Computed birefringence and transverse speed of sound, crystals of space group P3m1

I used VASP with PBEsol to calculate the birefringence and transverse speed of sound of the 12 crystals of space group P3m1 in this table.

| crystal | birefringence, extraordinary less ordinary index | transverse speed of sound (km/s) |
|---|---|---|
| Al2CS | 0.19 | 4.74 |
| SiSnC2 | 0.15 | 4.63 |
| ZnBeS2 | 0.06 | 3.59 |
| Al3As2P | 0.00 | 3.55 |
| Zn3BeSeS3 | 0.04 | 2.96 |
| Zn2BeSe2S | 0.00 | 2.68 |
| Zr2HfPb3O9 | -0.05 | 2.60 |
| Mg3Se2S | 0.00 | 2.34 |
| Mg3CdSeS3 | 0.00 | 2.33 |
| YAgS2 | -0.03 | 1.97 |
| CsKGeF6 | -0.02 | 1.52 |
| CaMgTe2 | -0.01 | 1.15 |

As a rule in this table, a higher transverse speed of sound goes together with a higher birefringence. One pair that does not fit is Zr2HfPb3O9 (transverse speed of sound 2.60 km/s, birefringence -0.05) and CaMgTe2 (transverse speed of sound 1.15 km/s, birefringence -0.01). The transverse speed of sound of Zr2HfPb3O9 is higher, and still its birefringence is lower. Of all entries, Al2CS comes out with the highest birefringence (0.19). The lowest birefringence is that of Zr2HfPb3O9, at -0.05.